Below are 17 films with (001) faces with their mean nearest-neighbour distance and surface energy. The values were calculated with PET-OMat-S, using UPET 0.3.1.

```
crystal	crystal structure	film	mean nearest-neighbour distance (Å)	surface energy (J/m²)
Ru(001)	fcc	9.5 Å	2.6184	3.0
Fe(001)	bcc	10.1 Å	2.4536	2.7
Sc2AlN3(001)	Immm	13.9 Å	2.1041	2.5
Ta2ZnO6(001)	P4_2/mnm	4.6 Å	1.8543	2.4
Nb2W(001)	I4/mmm	4.9 Å	2.7213	2.3
Ni2Pt(001)	Immm	15.5 Å	2.5370	2.0
Ti2MoSi6(001)	C222	12.9 Å	2.5423	1.7
TiSi2(001)	Cmcm	7.1 Å	2.4747	1.7
NiIrGe(001)	P4/nmm	18.3 Å	2.4431	1.6
TiGe2(001)	Fddd	13.1 Å	2.6160	1.3
AlCu(001)	Pmmn	15.5 Å	2.5636	1.3
OsSbS(001)	P2_1/c	11.6 Å	2.4020	1.2
CuAg(001)	P2_1/m	6.0 Å	2.5547	1.1
PtBi2(001)	Pa-3	6.8 Å	2.7395	0.5
GaAs(001)	Pa-3	10.4 Å	2.4375	0.4
Sr(001)	bcc	7.0 Å	4.1281	0.3
CdSe2(001)	Pa-3	10.1 Å	2.5245	0.2
```

Of the crystals in the table, Sr(001) has the largest mean nearest-neighbour distance, 4.1281 Å, and Ta2ZnO6(001) the smallest mean nearest-neighbour distance, 1.8543 Å. Sorting by mean nearest-neighbour distance does not sort the surface energy in any recognizable way. TiSi2(001) and GaAs(001) show that a similar mean nearest-neighbour distance need not mean a similar surface energy: 2.4747 Å and 2.4375 Å, but 1.7 J/m² and 0.4 J/m².